## Minimum optical phonon frequency, minimum direct gap, Young's modulus and lattice parameter a of crystals of space group Imm2 that contain arsenic

I calculated the minimum optical phonon frequency, minimum direct gap, Young's modulus and lattice parameter a of 8 crystals of space group Imm2 that contain arsenic with PBEsol. The program used was the unnamed code. The results are collected in the table.

<table>
<tr><th>crystal</th><th>min. optical phonon at Γ (cm⁻¹)</th><th>minimum direct gap (eV)</th><th>Young's modulus (GPa)</th><th>a (Å)</th></tr>
<tr><td>Al2Ga3Sb4As</td><td>44.2</td><td>0.277</td><td>80</td><td>4.285</td></tr>
<tr><td>In5AsP4</td><td>48.3</td><td>0.330</td><td>80</td><td>4.188</td></tr>
<tr><td>Al5Sb3As2</td><td>55.9</td><td>0.892</td><td>83</td><td>4.217</td></tr>
<tr><td>Sr2Ca2As2O</td><td>69.4</td><td>1.086</td><td>85</td><td>4.589</td></tr>
<tr><td>Al5AsP4</td><td>87.1</td><td>1.298</td><td>113</td><td>3.899</td></tr>
<tr><td>Ga3AsP2</td><td>84.2</td><td>1.288</td><td>123</td><td>3.899</td></tr>
<tr><td>Ga5AsP4</td><td>72.1</td><td>1.438</td><td>127</td><td>3.879</td></tr>
<tr><td>Al2GaB2As5</td><td>63.3</td><td>0.260</td><td>138</td><td>3.710</td></tr>
</table>

In most cases, a larger lattice parameter a goes with a lower Young's modulus. The trend does not hold for Sr2Ca2As2O and In5AsP4. Sr2Ca2As2O has a lattice parameter a of 4.589 Å, while In5AsP4 has 4.188 Å. However, Sr2Ca2As2O has a Young's modulus of 85 GPa, which is higher than the 80 GPa of In5AsP4.